# Lattice parameter a and density across crystals of space group R-3 that contain selenium

GPAW 26.7.0 calculations with PBEsol gave the lattice parameter a and density of the 7 crystals of space group R-3 that contain selenium set out in the table. No calculation was needed for the mean atomic mass, which is fixed by the formula.

| crystal | mean atomic mass (u) | a (Å) | density (g/cm³) |
|---|---|---|---|
| AlInSe3 | 75.7 | 6.62 | 5.53 |
| LiMo6Se8 | 81.0 | 9.49 | 6.86 |
| NiMo6Se8 | 84.4 | 9.52 | 7.42 |
| Rh3Se8 | 85.5 | 8.48 | 7.42 |
| Mo6SbSe8 | 88.6 | 9.43 | 7.36 |
| IrRu3Se8 | 93.9 | 8.39 | 8.99 |
| LiBi6Se8 | 126.2 | 8.89 | 7.72 |

Density runs from 5.53 g/cm³ for AlInSe3 up to 8.99 g/cm³ for IrRu3Se8. Mean atomic mass and density broadly go together here: a higher mean atomic mass usually comes with a higher density. Mo6SbSe8 goes against this: its mean atomic mass is higher than that of NiMo6Se8 (88.6 u against 84.4 u), yet its density is lower (7.36 g/cm³ against 7.42 g/cm³). Dividing the mean atomic mass in u by the volume per atom in Å³ and multiplying by 1.6605 gives the density in g/cm³.